# Computed elastic constant C13, elastic constant C33, bulk modulus and shear modulus of selected crystals of space group R3m that contain nitrogen

Listed are 11 crystals of space group R3m that contain nitrogen with their elastic constant C13, elastic constant C33, bulk modulus and shear modulus, as calculated by GFN1-xTB in tblite 0.8.0.

```
crystal    C13 (GPa)  C33 (GPa)  bulk modulus (GPa)  shear modulus (GPa)
Si4GePbN8         97        361               191.7                  144
In4P3N            44        110                65.3                   24
B4As2PN           82        436               186.5                  101
B4P3N             83        456               192.3                  133
AlGa4As4N         37        116                64.0                   28
In5P4N            44        110                65.8                   24
B5P4N             77        436               184.8                  129
HfSi4GeN8        115        374               202.9                  140
B5P3N2           107        533               225.2                  150
HfSi4PbN8        103        275               166.0                   90
Al4AsP2N          40        132                71.2                   31
```

A mean shear modulus of 128 GPa is obtained for the 4 crystals that contain boron, compared with 69 GPa for the rest. The shear modulus and the bulk modulus tend to rise together, with a higher shear modulus usually accompanied by a higher bulk modulus. One departure from this is found for AlGa4As4N compared with In5P4N. The shear modulus is higher for AlGa4As4N (28 GPa against 24 GPa), but the bulk modulus is lower (64.0 GPa against 65.8 GPa).